The table lists bulk modulus, elastic constant C44, elastic constant C33 and longitudinal speed of sound for 8 crystals that contain nitrogen, calculated with PBEsol in the unnamed code.

```
crystal           bulk modulus (GPa)  C44 (GPa)  C33 (GPa)  longitudinal speed of sound (km/s)
TaW2CN2 (P-6m2)                  394        227      876.2                                 6.8
Hf2TiCN2 (P-3m1)                 270        203      487.6                                 6.8
Ta2VN3 (R32)                     357        252      874.4                                 7.4
ZrAlCN (R3m)                     225         75      448.5                                 8.1
Sc4InN5 (R-3m)                   207        121      407.2                                 8.6
Ti2SiN (R3m)                     195        149      386.1                                 8.7
Sc3AlN4 (P4/mmm)                 216        180      417.3                                10.1
BN (wurtzite)                    386        333     1046.8                                16.1
```

The elastic constant C44 ranges from 75 GPa for ZrAlCN to 333 GPa for BN. Crystals with a higher elastic constant C33 mostly have a higher elastic constant C44 as well. Compare ZrAlCN with Ti2SiN: elastic constant C33 448.5 GPa and 386.1 GPa, elastic constant C44 75 GPa and 149 GPa. Here the higher elastic constant C33 comes with the lower elastic constant C44.